Crystals that contain bromine: effective electron mass and band gap

Each row gives one of 6 crystals that contain bromine, with the effective electron mass and band gap calculated with PBEsol+D3(BJ) in GPAW. The crystal structures were relaxed with PBE+D3(BJ) beforehand.

| crystal | electron mass (mₑ) | band gap (eV) |
|---|---|---|
| CuSbBr2F2 (Pmn2_1) | 0.6 | 0.86 |
| Rb5PBr2 (P4/mmm) | 0.2 | 0.43 |
| MgZnBr4 (C2/m) | 0.3 | 3.23 |
| CdHg3Br8 (P-42m) | 0.3 | 1.41 |
| Au2IBr (I4_1md) | 0.5 | 1.91 |
| MgGeBr6 (R3) | 0.5 | 1.32 |

Of the crystals listed, MgZnBr4 has the largest band gap, at 3.23 eV, and Rb5PBr2 the smallest, at 0.43 eV. Across these crystals, the effective electron mass gives no clear guide to the band gap.